### Net spin moment per atom and volume per atom of crystals that contain oxygen

Listed below are 9 crystals that contain oxygen together with their net spin moment per atom and volume per atom. These values were obtained from calculations with r2SCAN performed in VASP.

| crystal | net moment per atom (μB) | volume per atom (Å³) |
|---|---|---|
| AlIn2RuO6 (R-3) | 0.100 | 10.86 |
| MnWO4 (P2/c) | 0.833 | 11.48 |
| VMnO3 (R3c) | 1.200 | 10.19 |
| Be3CoO4 (I-42m) | 0.375 | 7.97 |
| CaYFe2O5 (P4/mmm) | 0.939 | 11.97 |
| HfTi2MoO8 (C2/m) | 0.167 | 11.17 |
| SrLaTiFeO6 (F-43m) | 0.500 | 12.03 |
| Ca2RhO4 (Cmce) | 0.143 | 12.44 |
| TiV3O8 (Pm) | 0.250 | 15.68 |

Of the crystals in the table, VMnO3 had the largest net spin moment per atom, at 1.200 μB, and AlIn2RuO6 the smallest, at 0.100 μB. Ordering the crystals by volume per atom did not bring their net spin moment per atom into any evident pattern.

The calculations themselves did not show that all the crystals were attainable, and some were known only as theoretical structures.